Tabulated Debye temperature and formation energy for crystals that contain lanthanum

The table that follows gives calculated values of Debye temperature and formation energy for 9 crystals that contain lanthanum. All calculations were run in SevenNet with SevenNet-0.

<table>
<tr><th>crystal</th><th>elastic Debye temperature (K)</th><th>formation energy (eV/atom)</th></tr>
<tr><td>LaAl2 (cubic Laves)</td><td>211</td><td>-0.5161</td></tr>
<tr><td>LaNbSe4 (C2/c)</td><td>173</td><td>-1.1848</td></tr>
<tr><td>LaCN2F (Cmcm)</td><td>374</td><td>-1.7519</td></tr>
<tr><td>LaSbO4 (Cmc2_1)</td><td>423</td><td>-2.3944</td></tr>
<tr><td>La2AlInO6 (R-3)</td><td>391</td><td>-2.8987</td></tr>
<tr><td>KLaTi2O6 (Pmm2)</td><td>530</td><td>-3.0943</td></tr>
<tr><td>KLaZr2O6 (P4/mmm)</td><td>526</td><td>-3.1679</td></tr>
<tr><td>La2YAlO6 (P2_1)</td><td>401</td><td>-3.4285</td></tr>
<tr><td>La2ScAlO6 (C2/m)</td><td>477</td><td>-3.4416</td></tr>
</table>

At the upper end of the Debye temperature values stands KLaTi2O6 with 530 K. The lower end is held by LaNbSe4, with 173 K. Where the formation energy is higher, the Debye temperature is usually lower. A comparison of KLaTi2O6 with La2YAlO6 runs the other way. With -3.0943 eV/atom against -3.4285 eV/atom, the formation energy of KLaTi2O6 is higher, while its Debye temperature, 530 K against 401 K, is higher. Splitting the table, one finds a mean Debye temperature of 458 K among the 6 crystals that contain oxygen and of 253 K among the others.